### Calculated values of lattice parameter a and density for crystals of space group P4mm that contain oxygen

The table reports lattice parameter a and density for 10 crystals of space group P4mm that contain oxygen. These values were not measured but calculated, with rev-vdW-DF2 in Quantum ESPRESSO 7.5.

```
crystal,a (Å),density (g/cm³)
MgPbO2,3.99,6.15
LiPO2,3.39,2.59
ZnCu2SnO4,3.85,5.60
ZnGeO2,3.79,4.71
Mg2CdPbO4,4.01,5.83
TlAuO2,4.23,11.61
Zn2CdPbO4,4.01,7.01
ZnSn2O3,3.87,5.54
RuBiO3,4.07,9.25
SnPbO2,3.92,7.80
```

Values of the lattice parameter a range from 3.39 Å for LiPO2 to 4.23 Å for TlAuO2. Crystals with a higher density tend to have a larger lattice parameter a as well. One deviation is seen for SnPbO2 compared with Mg2CdPbO4: the density is higher for SnPbO2 (7.80 g/cm³) than for Mg2CdPbO4 (5.83 g/cm³), whereas the lattice parameter a of SnPbO2 (3.92 Å) is smaller than that of Mg2CdPbO4 (4.01 Å).